## Results for crystals of space group R-3m: shear modulus, elastic constant C33, elastic constant C11 and minimum optical phonon frequency

This table covers 13 crystals of space group R-3m. Their shear modulus, elastic constant C33, elastic constant C11 and minimum optical phonon frequency come from EAM calculations run in LAMMPS.

```
crystal,shear modulus (GPa),C33 (GPa),C11 (GPa),min. optical phonon at Γ (cm⁻¹)
Pd2Pt3,64,356.64,378.20,43.1
AlCo4Ni2Pt,51,322.40,300.32,100.1
FeCo2Ni4,68,315.09,294.49,57.2
Co3Pd2,62,300.53,286.91,62.7
Fe4Ni,68,312.61,285.48,192.9
FePd4,53,283.54,282.17,54.1
Co3Pd,59,297.81,275.86,77.2
Fe2Ni2Pt,48,278.27,263.31,47.7
Fe4Ni3,46,273.31,249.56,46.6
Fe4Co3,38,257.72,239.29,42.9
Ni3Pd2,51,251.05,229.16,57.2
FeCu,35,242.85,216.45,94.9
FeNi2Au,35,222.82,190.25,55.7
```

In most pairs, the crystal with the higher shear modulus also has the higher elastic constant C33. The tendency fails for Co3Pd2 and AlCo4Ni2Pt. Although Co3Pd2 has the higher shear modulus, 62 GPa against 51 GPa, its elastic constant C33 of 300.53 GPa is lower than the 322.40 GPa of AlCo4Ni2Pt.